Table of ionisation energy, electron affinity and band gap for films with (010) faces

Below are 11 films with (010) faces with their ionisation energy, electron affinity and band gap. Each value was calculated in GPAW 26.7.0 with PBE0@PBE. The structures used here come from an earlier relaxation with PBEsol.

```
crystal,crystal structure,film,ionisation energy (eV),electron affinity (eV),band gap (eV)
SiGeO4(010),Cmmm,15.3 Å,9.4,4.5,4.943
Si2N2O(010),Cmc2_1,11.0 Å,7.9,2.5,5.372
SrSnS3(010),Pnma,3.9 Å,7.7,3.2,4.493
Zn2SeS(010),Cm,5.8 Å,7.1,2.8,4.302
GaAlN2(010),Pmc2_1,10.9 Å,7.1,2.8,4.288
AlGa2AsP2(010),Cm,3.9 Å,6.4,3.1,3.318
Ga2Se3(010),Cc,11.7 Å,6.3,3.4,2.896
Al2In2As3P(010),Cm,8.2 Å,5.9,3.5,2.465
Ga5InAs6(010),Cm,18.2 Å,5.6,3.6,1.966
ZrO2(010),P2_1/c,10.4 Å,5.2,1.0,4.190
InI(010),Cmcm,12.5 Å,5.1,2.7,2.430
```

Crystals with a larger band gap mostly have a higher ionisation energy as well. There are exceptions. The trend does not hold for ZrO2(010) and Ga2Se3(010). Band gap: 4.190 eV for ZrO2(010), 2.896 eV for Ga2Se3(010). Ionisation energy: 5.2 eV for ZrO2(010), 6.3 eV for Ga2Se3(010). So ZrO2(010) has the larger band gap, but its ionisation energy is lower.